Computed distance to the site's neighbours and density of states near the Fermi level for point defects in crystals that contain germanium

Each row is one of 11 point defects in crystals that contain germanium, with its distance to the site's neighbours and density of states near the Fermi level as calculated with r2SCAN in the unnamed plane-wave code.

| crystal | crystal structure | defect | mean distance to neighbours (Å) | DOS within 0.4 eV of the Fermi level (states/eV per atom) |
|---|---|---|---|---|
| Si2Ge3Sn5 | R3m | In-doped, cell of 30 atoms | 2.7474 | 0.106 |
| Si6GeC5 | Pmm2 | 16.7% Ga | 1.9926 | 0.201 |
| Zr5Ge3 | P6_3/mcm | Hf-doped, cell of 32 atoms | 3.2542 | 0.493 |
| TiSiGe | Fdd2 | 8.33% Zr | 2.7914 | 0.338 |
| Si2GeC | Pmc2_1 | 12.5% P | 2.3089 | 0.117 |
| Si3Ge2C | Cm | 8.33% B | 2.0796 | 0.081 |
| ScZrGa2Ge2 | Amm2 | Hf-doped, cell of 36 atoms | 2.9701 | 0.397 |
| TiWSiGe | Pmm2 | Ta-doped, cell of 32 atoms | 2.8381 | 0.424 |
| Ni2SiGe | P2_1/m | Zn-doped, cell of 32 atoms | 2.4452 | 0.274 |
| Si3Ge2Sn2C3 | R3m | Bi-doped, cell of 40 atoms | 2.3394 | 0.103 |
| Sc3GeN2 | P6_3/mmc | As-doped, cell of 36 atoms | 2.5066 | 0.203 |

Of all the crystals here, Hf-doped Zr5Ge3 gives the highest density of states near the Fermi level, 0.493 states/eV per atom, and Si3Ge2C with 8.33% B the lowest density of states near the Fermi level, 0.081 states/eV per atom. On the whole, density of states near the Fermi level and distance to the site's neighbours go up together, in the sense that crystals whose density of states near the Fermi level is higher mostly have a larger distance to the site's neighbours. Not every pair fits. With 0.201 states/eV per atom, Si6GeC5 with 16.7% Ga has a higher density of states near the Fermi level than Bi-doped Si3Ge2Sn2C3 (0.103 states/eV per atom), and still its distance to the site's neighbours of 1.9926 Å is smaller than that of Bi-doped Si3Ge2Sn2C3, 2.3394 Å. Next, Zn-doped Ni2SiGe and In-doped Si2Ge3Sn5 give us one more exception. Even though Zn-doped Ni2SiGe has the higher density of states near the Fermi level (0.274 states/eV per atom, compared with 0.106 states/eV per atom for In-doped Si2Ge3Sn5), the distance to the site's neighbours of Zn-doped Ni2SiGe is smaller, at 2.4452 Å against 2.7474 Å. Similar density of states near the Fermi level doesn't mean similar distance to the site's neighbours, as Si6GeC5 with 16.7% Ga (0.201 states/eV per atom) and As-doped Sc3GeN2 (0.203 states/eV per atom) show with a distance to the site's neighbours of 1.9926 Å and 2.5066 Å respectively.